**Density of states near the Fermi level and volume per atom across crystals that contain tin**

Below are 8 crystals that contain tin with their density of states near the Fermi level and volume per atom, each calculated with r2SCAN+rVV10 using VASP.

| crystal | structure | DOS within 0.2 eV of the Fermi level (states/eV per atom) | volume per atom (Å³) |
|---|---|---|---|
| NiAg2Sn | Heusler | 0.5 | 16.51 |
| ReSnS4 | P2/m | 0.6 | 20.26 |
| SiSnTe | P4/nmm | 0.4 | 24.84 |
| ZrNi4Sn | F-43m | 0.9 | 13.39 |
| CuAu2Sn | Heusler | 0.3 | 17.52 |
| SiSn3C2 | P3m1 | 0.3 | 18.80 |
| SiSn | I-4m2 | 0.4 | 21.41 |
| SnC3 | Imm2 | 0.2 | 10.56 |

The volume per atom ranges from 10.56 Å³ for SnC3 to 24.84 Å³ for SiSnTe. There is no evident relation between volume per atom and density of states near the Fermi level in these data. The volume per atom averages 21.68 Å³ over the 3 crystals that contain silicon and 15.65 Å³ over all others.